**Band gap, effective electron mass and volume per atom of crystals that contain zirconium**

Using VASP with PBEsol, the band gap, effective electron mass and volume per atom were calculated for 9 crystals that contain zirconium. The table shows the results.

\begin{tabular}{lrrrr}
\hline
crystal & structure & band gap (eV) & electron mass (mₑ) & volume per atom (Å³) \\
\hline
ZrSn3S8 & R-3m & 0.55 & 0.43 & 23.12 \\
Sr2Zr3SnO9 & P4/mmm & 2.76 & 0.87 & 14.11 \\
SrZrO3 & Cmcm & 3.53 & 0.60 & 13.75 \\
BaSrZrTiO6 & I-4 & 2.47 & 0.65 & 13.23 \\
Zr3Hf3S2N6O & Cm & 1.11 & 0.56 & 13.18 \\
ZrHf2GeO8 & P2 & 3.82 & 1.05 & 13.06 \\
Ca2ZrTiO6 & Fm-3m & 2.45 & 0.56 & 12.52 \\
Zr2Al2O7 & C2/m & 3.53 & 1.11 & 12.34 \\
Zr2HfSiO8 & P-4m2 & 1.75 & 0.40 & 10.53 \\
\hline
\end{tabular}

At the top of the range of effective electron mass is Zr2Al2O7 with 1.11 mₑ. At the bottom is Zr2HfSiO8 with 0.40 mₑ. On the whole, the band gap is larger where the effective electron mass is larger. Compare Sr2Zr3SnO9 with SrZrO3. The effective electron mass of Sr2Zr3SnO9 is larger (0.87 mₑ against 0.60 mₑ), while its band gap is smaller (2.76 eV against 3.53 eV).